**Table of density and volume per atom for crystals of two elements**

I used the unnamed code with LDA+SOC to calculate the density and volume per atom of 7 crystals of two elements. The table collects the results. I did not calculate the mean atomic mass. It follows directly from the formula of each crystal.

| crystal | structure | density (g/cm³) | mean atomic mass (u) | volume per atom (Å³) |
|---|---|---|---|---|
| InTe | rock salt | 7.072 | 121.21 | 28.5 |
| LaSe | rock salt | 6.783 | 108.94 | 26.7 |
| NaI | rock salt | 4.054 | 74.95 | 30.7 |
| InP | zinc blende | 4.908 | 72.90 | 24.7 |
| GaAs | zinc blende | 5.466 | 72.32 | 22.0 |
| AgCl | rock salt | 6.202 | 71.66 | 19.2 |
| GaN | zinc blende | 6.288 | 41.87 | 11.1 |

The volume per atom of NaI, 30.7 Å³, is the largest in the table, and that of GaN, 11.1 Å³, is the smallest. Crystals with a higher mean atomic mass mostly have a larger volume per atom as well.

The tendency does not hold for InTe and NaI. The mean atomic mass of InTe is higher (121.21 u against 74.95 u), but its volume per atom (28.5 Å³) is smaller than that of NaI (30.7 Å³). Separating out the 4 crystals that have the rock-salt structure gives a mean volume per atom of 26.3 Å³ for them and 19.3 Å³ for the rest.